This table holds calculated values, not measured ones: the density of states near the Fermi level and work function of 15 films that contain silver, obtained with PBE in CP2K.

| crystal | crystal structure | film | DOS within 0.2 eV of the Fermi level (states/eV per atom) | work function (eV) |
|---|---|---|---|---|
| LaAl3Ag(100) | I4mm | 10.9 Å | 0.49 | 3.92 |
| AgPb(110) | CsCl type | 12.9 Å | 0.38 | 3.93 |
| AgSnSe2(11-20) | R-3m | 4.1 Å | 0.64 | 5.12 |
| Li2InAgO2(110) | – | 9 Å, Ag at the surface | 0.20 | 4.31 |
| Ni3Ag2Sn2(001) | C2/m | 5.1 Å | 0.93 | 4.35 |
| Ag3Pd(100) | – | 10 Å, Pd at the surface | 0.29 | 4.54 |
| Y3AgAu(100) | – | 8 Å, Au at the surface | 1.34 | 3.43 |
| LiY3Ag(100) | – | 8 Å, Li at the surface | 1.32 | 3.23 |
| ScAg2(100) | I4/mmm | 3.6 Å | 1.09 | 3.76 |
| LaCuAg(11-20) | P-6m2 | 11.5 Å | 0.89 | 3.45 |
| Mg2ZnAg(110) | Heusler | 9.4 Å | 0.36 | 4.18 |
| Hf4InAg(100) | C2/m | 11.6 Å | 1.27 | 3.89 |
| Y3CuAg(100) | – | 8 Å, Cu at the surface | 1.38 | 3.31 |
| Ni2Cu2Ag2AuSn(110) | – | 9 Å, Au at the surface | 0.48 | 4.69 |
| LiGaAgPTe(110) | – | 10 Å, Ag at the surface | 0.29 | 4.73 |

As a tendency, the density of states near the Fermi level falls as the work function rises in this table. The tendency does not hold for AgSnSe2(11-20) and Li2InAgO2(110). The work function of AgSnSe2(11-20) is 5.12 eV and that of Li2InAgO2(110) is 4.31 eV, but the density of states near the Fermi level of AgSnSe2(11-20), 0.64 states/eV per atom, is higher than the 0.20 states/eV per atom of Li2InAgO2(110). Another case I want to point out involves Ni3Ag2Sn2(001) and LaAl3Ag(100). I obtain a work function of 4.35 eV for Ni3Ag2Sn2(001) and 3.92 eV for LaAl3Ag(100), so Ni3Ag2Sn2(001) has the larger work function. The density of states near the Fermi level of Ni3Ag2Sn2(001), however, is higher, with 0.93 states/eV per atom for Ni3Ag2Sn2(001) against 0.49 states/eV per atom for LaAl3Ag(100). The work function of Li2InAgO2(110) (4.31 eV) is close to that of Ni3Ag2Sn2(001) (4.35 eV). Their densities of states near the Fermi level, however, differ clearly, at 0.20 states/eV per atom and 0.93 states/eV per atom.